## Point defects in crystals that contain scandium: change in volume per atom, maximum gap near the Fermi level and distance to the site's neighbours

Here the change in volume per atom, maximum gap near the Fermi level and distance to the site's neighbours of 10 point defects in crystals that contain scandium are shown. Each value was calculated in the unnamed code, with r2SCAN as the method.

| crystal | crystal structure | defect | change in volume (%) | max. gap near the Fermi level (eV) | mean distance to neighbours (Å) |
|---|---|---|---|---|---|
| ScAlN2 | Cm | Ge-doped, cell of 36 atoms | 0.26 | 1.3 | 2.09 |
| ScInSi2O7 | C2 | Cd-doped, cell of 44 atoms | 0.81 | 4.2 | 2.32 |
| Y2Sc4O9 | R3 | 11.1% N | 0.80 | 2.0 | 2.36 |
| Sc4In3N7 | C2/m | 16.7% Pb | 2.14 | 1.2 | 2.42 |
| SrSc2O4 | Cmcm | Lu-doped, cell of 42 atoms | 1.02 | 3.3 | 2.22 |
| Y6ScGaN8 | C2/m | 6.25% O | 0.60 | 0.9 | 2.46 |
| BaSc2Se4O12 | P-1 | Fe-doped, cell of 38 atoms | −0.53 | 1.7 | 1.73 |
| Sc4InN5 | C2/m | C-doped, cell of 30 atoms | 0.82 | 0.8 | 2.29 |
| Sc2S3 | Fddd | Te-doped, cell of 40 atoms | 1.76 | 1.1 | 2.84 |
| ScTaO4 | P2/c | Nb-doped, cell of 24 atoms | −0.01 | 4.2 | 2.01 |

The smallest distance to the site's neighbours in this set, 1.73 Å, belongs to Fe-doped BaSc2Se4O12, and the largest distance to the site's neighbours, 2.84 Å, belongs to Te-doped Sc2S3. It can be seen that distance to the site's neighbours and change in volume per atom mostly rise together: the crystals with a larger distance to the site's neighbours usually have a larger change in volume per atom. The trend does not hold everywhere. Compared with Lu-doped SrSc2O4, Y6ScGaN8 with 6.25% O has a larger distance to the site's neighbours (2.46 Å against 2.22 Å), but its change in volume per atom is smaller (0.60 % against 1.02 %). Sc4In3N7 with 16.7% Pb and Y6ScGaN8 with 6.25% O have nearly the same distance to the site's neighbours, 2.42 Å and 2.46 Å, but clearly different values of change in volume per atom: 2.14 % for Sc4In3N7 with 16.7% Pb and 0.60 % for Y6ScGaN8 with 6.25% O.